**Table of maximum atomic spin moment and density of states near the Fermi level for films with (001) faces**

My calculations with LDA (VWN) in FLEUR MaX-R8.1 gave the maximum atomic spin moment and density of states near the Fermi level of the 11 films with (001) faces shown in the table. The atomic positions and cell shapes come from a relaxation that I had done before with PBEsol.

```
crystal	crystal structure	film	max. spin moment of an atom (μB)	DOS within 0.2 eV of the Fermi level (states/eV per atom)
Ti3Au4Hg2(001)	–	13 Å, Hg at the surface	0.3	0.91
AlCo2Cu(001)	–	8 Å, Al at the surface	1.3	1.14
AlInCo4Cu2(001)	–	8 Å, In at the surface	1.4	1.09
Fe2MoB4(001)	Immm	18.8 Å	1.4	0.59
Co3Ni(001)	–	14 Å, Ni at the surface	1.6	1.25
Co(001)	–	14 Å, Co at the surface	1.8	1.22
Co4Ni(001)	Immm	18.3 Å	1.8	1.19
Co3CuPd(001)	–	8 Å, Cu at the surface	1.8	1.19
Co3AgPd(001)	–	8 Å, Ag at the surface	1.8	1.16
Co3Pd2(001)	–	8 Å, Pd at the surface	1.9	1.22
FeNi2Ru(001)	–	9 Å, Ru at the surface	2.6	1.43
```

Crystals with a larger maximum atomic spin moment mostly have a higher density of states near the Fermi level as well, though this is a tendency and not a strict rule. An example that breaks the pattern is Co4Ni(001) compared with Co3Ni(001). Its maximum atomic spin moment (1.8 μB) is larger than that of Co3Ni(001) (1.6 μB), and still its density of states near the Fermi level (1.19 states/eV per atom) is lower than the 1.25 states/eV per atom of Co3Ni(001). The mean maximum atomic spin moment is 2.0 μB among the 3 crystals that contain nickel and 1.5 μB among those that do not.